### Calculated density, formation energy and volume per atom for crystals that contain tantalum

For this comparison I took 7 crystals that contain tantalum and calculated their density, formation energy and volume per atom with r2SCAN, using GPAW 26.7.0.

```
crystal	density (g/cm³)	formation energy (eV/atom)	volume per atom (Å³)
CsTaS3 (P6_3mc)	4.75	-1.39	28.7
TaNbP2 (Pmm2)	8.75	-1.07	15.9
TaNbV2Ni12 (Fmm2)	9.74	-0.25	11.5
TaSiGe (Fdd2)	10.08	-0.27	15.5
Ta2MoN3 (R32)	13.10	-1.02	10.6
Ta3Nb3W2 (Pmmm)	14.16	-0.01	17.4
Ta2Ni (I4/mcm)	14.99	-0.25	15.5
```

Crystals with a higher density mostly turn out to have a higher formation energy as well. The rule does not hold for Ta2MoN3 compared with TaNbV2Ni12. Its density is higher (13.10 g/cm³ versus 9.74 g/cm³), but its formation energy is lower (-1.02 eV/atom versus -0.25 eV/atom). The formation energies range from -1.39 eV/atom for CsTaS3 up to -0.01 eV/atom for Ta3Nb3W2.